The table gives calculated values of the density of states near the Fermi level and work function for 17 films with (100) faces. The calculations were done in SIESTA 5.4.2 with PBEsol. Before these calculations, the crystal structures were relaxed with PBE, which is another method.

```
crystal         crystal structure    film  DOS within 0.2 eV of the Fermi level (states/eV per atom)  work function (eV)
Pt2SiGe(100)                 Pmma   5.0 Å                                                        0.2               4.896
PdSi(100)                    Pnma   5.6 Å                                                        0.5               4.892
PtMo(100)                    Pmma   4.5 Å                                                        1.3               4.863
Pd2SiGe(100)                 Pmma   7.3 Å                                                        0.4               4.782
Ni4ReMo(100)                 C2/m   7.6 Å                                                        1.1               4.717
TaNi3(100)                   Pmmn   6.4 Å                                                        0.5               4.680
NbPd3(100)                 I4/mmm   7.9 Å                                                        0.9               4.562
W2MoSi6(100)                 C2/m   7.9 Å                                                        0.6               4.448
NbSi2(100)                 I4/mmm   6.6 Å                                                        0.5               4.154
GaSb(100)                   I-4m2  13.9 Å                                                        0.4               4.136
LaRhSi3(100)                 I4mm   4.3 Å                                                        0.7               3.949
SrCu2O3(100)                 Pmmn   6.0 Å                                                        0.7               3.924
Ti2SiC(100)                Pmn2_1   6.0 Å                                                        0.4               3.708
LaNi2SiSn(100)               I4mm   8.5 Å                                                        0.7               3.664
HfTiN2(100)                P4/nmm   6.3 Å                                                        0.5               3.053
Ti2N(100)                  rutile   5.0 Å                                                        1.5               2.575
Sr2CuO3(100)                 Immm   5.3 Å                                                        0.3               2.251
```

Among these crystals, the work function is largest for Pt2SiGe(100) (4.896 eV) and smallest for Sr2CuO3(100) (2.251 eV). Comparing the density of states near the Fermi level with the work function does not show a clear pattern in this table. For the crystals that contain titanium, 3 in total, the mean work function is 3.112 eV. For the rest it is 4.280 eV.